# Lattice parameter c, formation energy and volume per atom for a set of crystals of the NiAs type

We calculated the lattice parameter c, formation energy and volume per atom of 7 crystals of the NiAs type with SevenNet-0 in SevenNet, and the table summarizes the results. No calculation was needed for the mean atomic mass, since it follows from the formula.

```
crystal   c (Å)  formation energy (eV/atom)  volume per atom (Å³)  mean atomic mass (u)
TaN      5.9086                     -0.9721                 10.93                  97.5
MoAs     6.6846                     -0.2384                 16.49                  85.4
VP       6.2173                     -0.8288                 13.39                  41.0
VAs      6.4654                     -0.4715                 15.42                  62.9
FeSe     5.0057                     -0.1032                 15.81                  67.4
GeTe     7.1468                     -0.0729                 27.33                 100.1
PtBi     5.6054                     -0.2767                 23.68                 202.0
```

Crystals with a larger volume per atom mostly have a higher formation energy as well, though this is a tendency and not a strict rule. PtBi and FeSe go against this trend. PtBi has the larger volume per atom of the two (23.68 Å³ against 15.81 Å³), yet its formation energy (-0.2767 eV/atom) is lower than that of FeSe (-0.1032 eV/atom). GeTe has the largest volume per atom in the table (27.33 Å³), and TaN the smallest (10.93 Å³).